Below, the minimum direct gap, ionisation energy and electron affinity of 9 films with (110) faces that contain arsenic are shown. These values were obtained from r2SCAN calculations in VASP. A separate method, PBEsol, was used earlier to relax the structures.

```
crystal,crystal structure,film,minimum direct gap (eV),ionisation energy (eV),electron affinity (eV)
AlAs(110),zinc blende,10.0 Å,1.6,5.625,4.56
B4As3N(110),–,"14 Å, N at the surface",0.2,4.712,4.55
ZnSnSbAs(110),–,"9 Å, As at the surface",0.9,4.930,4.48
MgSiAs2(110),I-42d,8.4 Å,1.1,5.415,4.33
Al2SbAs(110),–,"8 Å, Sb at the surface",1.2,4.964,4.22
InAs(110),zinc blende,12.9 Å,0.9,5.106,4.20
Sb2AsS2(110),C2/m,7.3 Å,1.5,5.391,4.14
In2SbAs(110),–,"9 Å, As at the surface",0.9,4.918,4.02
GaAs(110),zinc blende,4.0 Å,2.0,5.448,3.62
```

At the top of the range in minimum direct gap stands GaAs(110), with 2.0 eV. At the bottom stands B4As3N(110), with 0.2 eV. In most cases, a higher ionisation energy goes with a larger minimum direct gap. Exceptions may occur. One exception is AlAs(110) compared with GaAs(110): AlAs(110) has the higher ionisation energy of the two (5.625 eV against 5.448 eV), yet its minimum direct gap is smaller (1.6 eV against 2.0 eV). Nearly equal ionisation energy does not mean equal minimum direct gap here. MgSiAs2(110) has 5.415 eV and 1.1 eV. GaAs(110) has 5.448 eV and 2.0 eV.